## A survey of gap between filled and empty levels and maximum atomic spin moment in point defects in crystals that contain germanium

Using VASP with PBE0, the gap between filled and empty levels and maximum atomic spin moment were calculated for 10 point defects in crystals that contain germanium, and the results are gathered in the table. We used crystal structures relaxed earlier with PBEsol.

| crystal | crystal structure | defect | gap between filled and empty levels (eV) | max. spin moment of an atom (μB) |
|---|---|---|---|---|
| GeSnSe4 | I-4 | 12.5% Al | 0.777 | 0.03 |
| Si3GeO8 | C2/m | N-doped, cell of 36 atoms | 3.657 | 0.60 |
| Hf2GeO6 | C222 | In-doped, cell of 36 atoms | 1.072 | 0.19 |
| Ti3GeO8 | C222 | 4.17% N | 3.010 | 0.55 |
| GeSnO4 | Cmmm | N-doped, cell of 24 atoms | 3.619 | 0.64 |
| ZnCu2GeTe4 | I-4 | 25% Co, +0.8% biaxial strain in the (001) plane | 0.000 | 2.06 |
| Zr2SiGeO8 | I-4 | Zr vacancy (site 2 of 2), cell of 23 atoms | 0.000 | 0.69 |
| ZnGeN2 | R3m | Zn vacancy, −0.8% biaxial strain in the (0001) plane, cell of 27 atoms | 1.754 | 0.40 |
| Ge3N4 | I-43d | N interstitial, cell of 29 atoms | 2.405 | 0.35 |
| Si2GeN4 | Imma | Ge vacancy, cell of 27 atoms | 0.000 | 0.48 |

We find no consistent pattern linking the maximum atomic spin moment to the gap between filled and empty levels in this table. The largest maximum atomic spin moment in the table belongs to ZnCu2GeTe4 with 25% Co (2.06 μB), and the smallest to GeSnSe4 with 12.5% Al (0.03 μB).